### Defect formation energy, maximum atomic spin moment and outward shift of the neighbours of point defects in crystals that contain oxygen

The table lists defect formation energy, maximum atomic spin moment and outward shift of the neighbours for 9 point defects in crystals that contain oxygen. All values were calculated with PBE in VASP 6.6.1.

| crystal | crystal structure | defect | defect formation energy (eV) | max. spin moment of an atom (μB) | mean outward shift of neighbours (Å) |
|---|---|---|---|---|---|
| MgTi2MnO6 | R3 | Ti-on-Mn antisite, cell of 40 atoms | -1.891 | 4.3 | -0.09 |
| NaLiO | P6_3/mmc | Na vacancy, cell of 23 atoms | 2.239 | 0.2 | -0.09 |
| CrAuO2 | R-3m | Cr vacancy, cell of 27 atoms | 3.414 | 2.5 | 0.24 |
| Li6BrClO2 | P4/mmm | Li vacancy (2-fold site), cell of 29 atoms | 3.652 | 0.2 | 0.12 |
| ScFeBi2O6 | R3 | Bi vacancy (site 1 of 2), cell of 29 atoms | 3.654 | 3.9 | 0.20 |
| Y2O3 | P-3m1 | Y vacancy, +1% biaxial strain in the (0001) plane, cell of 29 atoms | 3.996 | 0.3 | 0.21 |
| Zn2Ni3O8 | P6_3mc | Zn vacancy (6-fold site), cell of 25 atoms | 5.157 | 0.3 | 0.07 |
| Mg2SiGeO6 | Cm | Mg vacancy (6-fold site), cell of 29 atoms | 7.958 | 0.5 | 0.02 |
| Mg2Sn3O8 | P6_3mc | Mg vacancy (4-fold site), cell of 25 atoms | 8.331 | 0.5 | 0.17 |

There is no clear pattern between the maximum atomic spin moment and the outward shift of the neighbours in this data. The defects carry no charge. The energies assume atoms are exchanged with the pure elements.